Films with (11-20) faces: mean nearest-neighbour distance, minimum direct gap and surface energy

Each row of the table is one of 13 films with (11-20) faces, and the columns give the mean nearest-neighbour distance, minimum direct gap and surface energy. These numbers were not measured but calculated, with PBEsol in the unnamed plane-wave code.

| crystal | crystal structure | film | mean nearest-neighbour distance (Å) | minimum direct gap (eV) | surface energy (J/m²) |
|---|---|---|---|---|---|
| Ca2NCl(11-20) | R-3m | 10.9 Å | 2.426 | 1.4 | 1.0 |
| Li5NCl2(11-20) | R-3m | 5.4 Å | 2.091 | 1.6 | 0.5 |
| SrZn2Sb2(11-20) | P-3m1 | 6.7 Å | 2.765 | 0.6 | 0.5 |
| MgSiN2(11-20) | P3m1 | 7.7 Å | 1.770 | 1.7 | 1.0 |
| GaInSb2(11-20) | R3m | 4.5 Å | 2.657 | 1.3 | 0.4 |
| SiGe2Pb(11-20) | P3m1 | 4.2 Å | 2.440 | 0.4 | 0.6 |
| MgBe2As2(11-20) | P-3m1 | 3.8 Å | 2.295 | 1.8 | 0.7 |
| SrCaCu2P2(11-20) | P-3m1 | 6.0 Å | 2.465 | 0.4 | 1.2 |
| Be4CdSe2S3(11-20) | R3m | 7.2 Å | 2.109 | 2.7 | 0.4 |
| CdCN2(11-20) | R-3m | 15.9 Å | 1.499 | 2.2 | 0.5 |
| HgZnTe2(11-20) | R3m | 8.9 Å | 2.641 | 1.1 | 0.2 |
| Al2Ga3As5(11-20) | R3m | 4.0 Å | 2.395 | 1.8 | 0.6 |
| GaN(11-20) | wurtzite | 8.0 Å | 1.895 | 1.7 | 1.9 |

The crystal with the largest mean nearest-neighbour distance is SrZn2Sb2(11-20) (2.765 Å), and the one with the smallest mean nearest-neighbour distance is CdCN2(11-20) (1.499 Å). There is a tendency in the table: where the mean nearest-neighbour distance is larger, the minimum direct gap is usually smaller. It is a tendency, not a strict law, so some crystals may not follow it. GaInSb2(11-20) does not follow this pattern. Its mean nearest-neighbour distance of 2.657 Å is larger than the 2.440 Å of SiGe2Pb(11-20), yet its minimum direct gap, 1.3 eV, is larger than that of SiGe2Pb(11-20) (0.4 eV). For Ca2NCl(11-20) the mean nearest-neighbour distance is 2.426 Å, and for SrCaCu2P2(11-20) it is 2.465 Å, which is very close. The minimum direct gap of the two is not close at all: 1.4 eV compared with 0.4 eV.